## Notes on films with (10-10) faces: maximum atomic spin moment and work function

Below you find the maximum atomic spin moment and work function for 13 films with (10-10) faces. The numbers are calculated values. We used r2SCAN in VASP. The structures used here come from an earlier relaxation with PBEsol.

| crystal | crystal structure | film | max. spin moment of an atom (μB) | work function (eV) |
|---|---|---|---|---|
| Mn3Sb2P(10-10) | – | 10 Å, P at the surface | 3.69 | 4.72 |
| Mn3Sb2As(10-10) | – | 10 Å, As at the surface | 3.73 | 4.71 |
| MnSb(10-10) | – | 10 Å, Sb at the surface | 3.71 | 4.67 |
| CrTe(10-10) | NiAs type | 10.5 Å | 3.94 | 4.60 |
| Mn3BiSb2(10-10) | – | 10 Å, Bi at the surface | 3.75 | 4.40 |
| MnBi(10-10) | NiAs type | 7.3 Å | 3.88 | 4.40 |
| Fe5Ge3Sn2(10-10) | – | 7 Å, Sn at the surface | 2.50 | 4.39 |
| CoSn(10-10) | P6/mmm | 6.0 Å | 1.50 | 4.37 |
| Fe5Ge3Pb2(10-10) | – | 7 Å, Pb at the surface | 2.48 | 4.28 |
| Ba2TiMnTeSe5(10-10) | – | 12 Å, Te at the surface | 3.16 | 4.22 |
| Ba2TiMnSe6(10-10) | – | 12 Å, Se at the surface | 3.08 | 4.16 |
| Ba2TiMnSe5S(10-10) | – | 12 Å, S at the surface | 3.11 | 4.07 |
| Nb3MoN4(10-10) | – | 10 Å, Mo at the surface | 1.18 | 3.76 |

- The largest maximum atomic spin moment belongs to CrTe(10-10) (3.94 μB). The smallest maximum atomic spin moment belongs to Nb3MoN4(10-10) (1.18 μB).
- Crystals with a larger maximum atomic spin moment tend to have a larger work function as well.
- Take MnBi(10-10) and Mn3Sb2P(10-10). The maximum atomic spin moment of MnBi(10-10) is larger, 3.88 μB against 3.69 μB. But its work function is smaller, 4.40 eV against 4.72 eV.
- The same happens with Ba2TiMnSe5S(10-10) and CoSn(10-10). Ba2TiMnSe5S(10-10) has a larger maximum atomic spin moment than CoSn(10-10) (3.11 μB vs. 1.50 μB). But the work function of Ba2TiMnSe5S(10-10) is smaller: 4.07 eV vs. 4.37 eV.
- Among the crystals that contain manganese, 8 in all, the mean maximum atomic spin moment is 3.51 μB. Among the others it is 2.32 μB.